Below are 7 crystals of space group Cm. The columns give their effective electron mass, minimum direct gap and density. These values come from r2SCAN calculations in VASP. The mean atomic mass is not a calculated result. It follows from the formula.

| crystal | electron mass (mₑ) | mean atomic mass (u) | minimum direct gap (eV) | density (g/cm³) |
|---|---|---|---|---|
| Sc2Cd3SnO8 | 0.327 | 48 | 1.646 | 5.73 |
| HfAlGaMoO8 | 2.007 | 42 | 2.167 | 5.64 |
| MgZnCd3Te5 | 0.120 | 106 | 1.546 | 5.28 |
| Rb2Au2I5Cl | 0.246 | 123 | 0.793 | 5.15 |
| TiSn3Se4S4 | 0.491 | 71 | 0.456 | 4.74 |
| CaZrO3 | 1.214 | 36 | 3.624 | 4.55 |
| AlB3As2N2 | 0.517 | 30 | 0.367 | 4.49 |

The largest effective electron mass belongs to HfAlGaMoO8, with 2.007 mₑ. The smallest belongs to MgZnCd3Te5, with 0.120 mₑ. The mean atomic mass mostly falls as the effective electron mass grows. A few crystals may break this pattern. HfAlGaMoO8 and AlB3As2N2 go against this tendency. HfAlGaMoO8 has the larger effective electron mass, 2.007 mₑ against 0.517 mₑ. Yet its mean atomic mass is higher, 42 u against 30 u. 3 crystals contain oxygen. Their mean effective electron mass is 1.183 mₑ. The mean for the others is 0.344 mₑ.